Computed density, mean nearest-neighbour distance and formation energy of crystals that contain tin

Here are density, mean nearest-neighbour distance and formation energy for 8 crystals that contain tin. The calculations used PBEsol and were carried out in VASP 6.6.1.

| crystal | structure | density (g/cm³) | mean nearest-neighbour distance (Å) | formation energy (eV/atom) |
|---|---|---|---|---|
| ZrNb2SnO8 | Pmm2 | 6.627 | 2.040 | −2.538 |
| Zr5SnN6 | C2/m | 7.437 | 2.292 | −1.448 |
| SiSnPbC | P3m1 | 7.280 | 2.320 | 0.526 |
| Cu5AgSn2 | Pmm2 | 9.412 | 2.638 | −0.002 |
| Ta6SnPb | Pm-3 | 15.862 | 2.703 | 0.082 |
| HfRhSn | P-62m | 11.991 | 2.706 | −0.592 |
| Mg6SiSn2 | Immm | 3.164 | 2.796 | −0.188 |
| Rb2Mg5Sn3 | I4/mmm | 3.648 | 3.105 | −0.242 |

No clear trend links density and formation energy in these data. The density ranges from 3.164 g/cm³ for Mg6SiSn2 to 15.862 g/cm³ for Ta6SnPb.